Data set of crystals of the WC type: lattice parameter c, maximum zone-centre phonon frequency without LO shift and minimum optical phonon frequency

The table below gives lattice parameter c, maximum zone-centre phonon frequency without LO shift and minimum optical phonon frequency for 16 crystals of the WC type, calculated with PET-OMAD-S using UPET.

```
crystal  c (Å)  max. phonon at Γ, no LO shift (cm⁻¹)  min. optical phonon at Γ (cm⁻¹)
ZrHf      5.04                                   142                            77.40
YTe       3.98                                   186                           164.38
ZrTe      3.86                                   210                           209.21
AlSn      3.21                                   227                           119.82
ZrSe      3.61                                   240                           236.06
ZnAl      4.58                                   273                           117.26
TiSe      3.36                                   297                           276.99
TaP       3.34                                   372                           364.68
WP        3.20                                   405                           396.05
WSi       3.55                                   436                           350.40
LiPt      4.20                                   444                           223.17
LiIr      4.36                                   452                           189.91
NbC       2.86                                   471                           439.98
WN        2.88                                   471                           465.35
MoN       2.83                                   486                           483.47
VN        2.62                                   603                           578.15
```

The highest maximum zone-centre phonon frequency without LO shift here is that of VN, 603 cm⁻¹, and the lowest is that of ZrHf, 142 cm⁻¹. As a rule, the minimum optical phonon frequency is higher where the maximum zone-centre phonon frequency without LO shift is higher. This is a tendency, not a strict law. LiIr and TiSe go against this tendency. LiIr has the higher maximum zone-centre phonon frequency without LO shift of the two (452 cm⁻¹ against 297 cm⁻¹), yet its minimum optical phonon frequency (189.91 cm⁻¹) is lower than that of TiSe (276.99 cm⁻¹). The same happens for ZnAl and ZrTe. Although ZnAl has a higher maximum zone-centre phonon frequency without LO shift (273 cm⁻¹, against 210 cm⁻¹ for ZrTe), its minimum optical phonon frequency is lower, at 117.26 cm⁻¹ compared with 209.21 cm⁻¹. Averaging the maximum zone-centre phonon frequency without LO shift over the 3 crystals that contain nitrogen gives 520 cm⁻¹. The same average over the other crystals gives 320 cm⁻¹.